The effective hole mass and formation energy of crystals of space group Cm that contain bromine

For 15 crystals of space group Cm that contain bromine, the effective hole mass and formation energy were calculated with PBE+D3(BJ) using VASP 6.6.1 and are given below. The mean atomic mass is not a calculated result but follows from the chemical formula.

| crystal | hole mass (mₑ) | formation energy (eV/atom) | mean atomic mass (u) |
|---|---|---|---|
| CaMgBr2Cl2 | 1.3 | −2.1170 | 49.18 |
| Mg4I3Br5 | 0.7 | −1.5853 | 73.12 |
| MgPbBr2Cl2 | 1.1 | −1.4891 | 77.04 |
| MgCdBr2Cl2 | 1.1 | −1.4855 | 61.24 |
| Be2Br3Cl | 3.3 | −1.2507 | 48.86 |
| ScCuI3Br | 0.8 | −1.1785 | 94.85 |
| VBrCl | 2.5 | −1.1155 | 55.43 |
| AlAgBr2Cl2 | 1.6 | −1.0921 | 60.93 |
| Be2IBr3 | 2.5 | −1.0769 | 64.11 |
| NbSeSBr2 | 1.7 | −0.9498 | 72.75 |
| Be2I3Br | 2.1 | −0.8866 | 79.77 |
| AlCuI3Br | 0.9 | −0.7307 | 91.86 |
| Br2Cl3F3 | 3.3 | −0.5585 | 40.39 |
| Ta2PdBr3N3 | 0.7 | −0.5241 | 83.34 |
| AsPBr4N2 | 1.9 | −0.2328 | 56.69 |

Crystals that contain beryllium, 3 in number, average 2.6 mₑ in effective hole mass, while the rest average 1.5 mₑ. A larger effective hole mass mostly goes with a lower mean atomic mass.

Be2IBr3 departs from this trend: its effective hole mass of 2.5 mₑ exceeds the 1.3 mₑ of CaMgBr2Cl2, yet its mean atomic mass of 64.11 u is higher than the 49.18 u of CaMgBr2Cl2. Another counterexample involves Be2I3Br and MgCdBr2Cl2. Although Be2I3Br has the larger effective hole mass of the two (2.1 mₑ against 1.1 mₑ), its mean atomic mass of 79.77 u is higher than the value of 61.24 u for MgCdBr2Cl2.